### The maximum atomic spin moment and band gap of crystals that contain caesium

The table brings together 6 crystals that contain caesium and their maximum atomic spin moment and band gap, every figure the result of a calculation with PBEsol, run in Quantum ESPRESSO.

| crystal | structure | max. spin moment of an atom (μB) | band gap (eV) |
|---|---|---|---|
| Cs4VGaAs4 | I222 | 0.09 | 0.00 |
| Cs2CoSe2 | Ibam | 2.16 | 0.00 |
| CsFeSb | P4/nmm | 2.31 | 0.00 |
| Cs2VPbCl6 | Fm-3m | 2.34 | 0.65 |
| Cs2MnF6 | Fm-3m | 2.38 | 2.51 |
| CsMnCl3 | R3m | 4.25 | 1.71 |

Where the maximum atomic spin moment is larger, the band gap is usually larger as well. One pair that breaks the pattern is CsMnCl3 and Cs2MnF6. Although CsMnCl3 has a larger maximum atomic spin moment (4.25 μB, compared with 2.38 μB for Cs2MnF6), its band gap is smaller (1.71 eV, compared with 2.51 eV). The maximum atomic spin moment of Cs2VPbCl6 (2.34 μB) is close to that of Cs2MnF6 (2.38 μB), but the band gap is not: 0.65 eV for Cs2VPbCl6, 2.51 eV for Cs2MnF6. PBEsol generally underestimates band gaps compared with measured values.